**Crystals of three elements: electron–phonon coupling constant and Debye temperature**

For 12 crystals of three elements, the table gives the electron–phonon coupling constant and Debye temperature as calculated with PBEsol in the unnamed plane-wave code.

```
crystal            electron–phonon coupling λ  elastic Debye temperature (K)
V3MoSi2 (Fmm2)                          0.730                            586
BaMgGa (P4/nmm)                         0.689                            201
TiTa2Mo3 (P4/mmm)                       0.650                            288
V2W3N5 (P-6m2)                          0.545                            674
Ta6CN2 (P-31m)                          0.339                            428
AgRhIr2 (P3m1)                          0.333                            350
NiPdSi2 (Pmn2_1)                        0.292                            449
NbWMo2 (Heusler)                        0.290                            415
CoPtSi2 (Pmc2_1)                        0.285                            452
TaNi6Si4 (P-6m2)                        0.273                            470
NiCu2Sn (Amm2)                          0.269                            329
TaWMo2 (Cmm2)                           0.237                            382
```

V3MoSi2 has the largest electron–phonon coupling constant in the table, 0.730, and TaWMo2 the smallest electron–phonon coupling constant, 0.237. Across these crystals, Debye temperature and electron–phonon coupling constant do not follow each other in any clear way. The electron–phonon coupling constant averages 0.278 among the 3 crystals that contain nickel and 0.455 among the rest.